# Ionisation energy and electron affinity across films with (10-10) faces

I ran PBEsol calculations in CP2K on 6 films with (10-10) faces, and the table below collects their ionisation energy and electron affinity. Before these calculations, all structures were relaxed with PBE.

```
crystal,crystal structure,film,ionisation energy (eV),electron affinity (eV)
AlN(10-10),wurtzite,13.5 Å,5.773,3.1
Ce2ZrO6(10-10),P-3m1,6.6 Å,5.785,3.8
Cd6Te5Se(10-10),P31m,6.9 Å,5.548,3.9
CdPbTe2(10-10),R-3m,6.5 Å,4.750,4.2
Si5PbC6(10-10),P31m,4.8 Å,5.564,5.5
KAlMo2O8(10-10),P-3m1,4.9 Å,6.337,5.9
```

For ionisation energy, the range runs from 4.750 eV for CdPbTe2(10-10) up to 6.337 eV for KAlMo2O8(10-10). Across this table, knowing the electron affinity says little about the ionisation energy.